Using PBE in the unnamed code, we calculated the maximum zone-centre phonon frequency without LO shift and mean nearest-neighbour distance of 13 crystals that contain nickel, and the results are collected in the table below.

```
crystal      structure  max. phonon at Γ, no LO shift (cm⁻¹)  mean nearest-neighbour distance (Å)
NiAs         NiAs type                                 273.7                               2.4548
NiMoP2        P6_3/mmc                                 382.1                               2.3475
Co4NiSi10         C2/m                                 385.2                               2.3122
NiPdGe2         Pmn2_1                                 257.3                               2.4384
NiP          NiAs type                                 315.7                               2.3357
LaNi2      cubic Laves                                 209.3                               2.7577
Fe2NiPt           C2/m                                 245.5                               2.5554
NiSe         NiAs type                                 211.3                               2.5038
Ni2AgAu           C2/m                                 229.0                               2.6892
ZnNi         CsCl type                                 233.8                               2.5035
MgNi         CsCl type                                 271.8                               2.6401
NiPdSn2         Pmc2_1                                 200.4                               2.6108
NiCu2Ag          F-43m                                 217.4                               2.5771
```

Of all the crystals here, Co4NiSi10 has the highest maximum zone-centre phonon frequency without LO shift, at 385.2 cm⁻¹, and NiPdSn2 the lowest maximum zone-centre phonon frequency without LO shift, at 200.4 cm⁻¹. The maximum zone-centre phonon frequency without LO shift and the mean nearest-neighbour distance pull in opposite directions for most of these crystals, a higher maximum zone-centre phonon frequency without LO shift generally coming with a smaller mean nearest-neighbour distance. The comparison of MgNi with NiSe goes against the trend. With 271.8 cm⁻¹ to 211.3 cm⁻¹, MgNi has the higher maximum zone-centre phonon frequency without LO shift, but with 2.6401 Å to 2.5038 Å, its mean nearest-neighbour distance is the larger of the two.